Calculated bulk modulus, birefringence and electronic permittivity of crystals of space group I4_1/amd

Below are 6 crystals of space group I4_1/amd with their bulk modulus, birefringence and electronic permittivity, all computed with r2SCAN using the unnamed code.

\begin{tabular}{lrrr}
\hline
crystal & bulk modulus (GPa) & birefringence, extraordinary less ordinary index & electronic relative permittivity \\
\hline
TiO2 & 199.40 & -0.09 & 6.013 \\
ZrO2 & 185.80 & -0.04 & 4.122 \\
HfO2 & 195.31 & -0.02 & 3.872 \\
TaBO4 & 299.43 & 0.01 & 4.782 \\
ThSiO4 & 177.25 & 0.06 & 3.506 \\
ThGeO4 & 168.62 & 0.08 & 3.724 \\
\hline
\end{tabular}

The highest bulk modulus belongs to TaBO4, at 299.43 GPa, and the lowest bulk modulus to ThGeO4, at 168.62 GPa. Crystals with a higher electronic permittivity tend to have a higher bulk modulus. The tendency fails for TiO2 compared with TaBO4. Its electronic permittivity is higher (6.013 against 4.782), but its bulk modulus is lower (199.40 GPa against 299.43 GPa). Down the group, the bulk modulus shows no steady trend: TiO2 199.40 GPa, ZrO2 185.80 GPa, HfO2 195.31 GPa.